A table of density of states near the Fermi level, density and mean nearest-neighbour distance for crystals of space group P3m1 that contain oxygen

The table lists the calculated density of states near the Fermi level, density and mean nearest-neighbour distance of 12 crystals of space group P3m1 that contain oxygen, obtained at the rev-vdW-DF2 level with VASP.

\begin{tabular}{lrrr}
\hline
crystal & DOS within 0.2 eV of the Fermi level (states/eV per atom) & density (g/cm³) & mean nearest-neighbour distance (Å) \\
\hline
PtTeO & 0.10 & 11.3 & 2.427 \\
ZnWPb2O5 & 0.47 & 9.0 & 2.130 \\
Nb2Mo2CO3 & 0.59 & 8.2 & 2.177 \\
ZnSiPb2O5 & 0.12 & 7.5 & 2.069 \\
AuGe2SbO5 & 0.35 & 6.5 & 2.059 \\
ScGe2BiO5 & 0.24 & 6.1 & 2.083 \\
CdGe2SnO5 & 0.09 & 5.7 & 2.115 \\
InGe2SbO5 & 0.32 & 5.4 & 2.092 \\
CoSO & 0.99 & 5.0 & 2.032 \\
ScGe2SbO5 & 0.23 & 4.9 & 2.040 \\
ZnSiGe2O5 & 0.12 & 4.5 & 1.924 \\
ScGe2AsO5 & 0.29 & 4.4 & 1.996 \\
\hline
\end{tabular}

At one end of the range was PtTeO, with a mean nearest-neighbour distance of 2.427 Å. At the other was ZnSiGe2O5, with 1.924 Å. Where the mean nearest-neighbour distance was larger, the density was usually higher too.

One exception was CdGe2SnO5 compared with ZnSiPb2O5. Its mean nearest-neighbour distance was larger, at 2.115 Å versus 2.069 Å, but its density, at 5.7 g/cm³, was lower than the 7.5 g/cm³ of ZnSiPb2O5. The series ScGe2AsO5 1.996 Å, ScGe2SbO5 2.040 Å, ScGe2BiO5 2.083 Å replaced one element by the next one down its group, and the mean nearest-neighbour distance rose with each step. ZnWPb2O5 and CdGe2SnO5 matched closely in mean nearest-neighbour distance, with 2.130 Å and 2.115 Å, while their densities of 9.0 g/cm³ and 5.7 g/cm³ were clearly apart.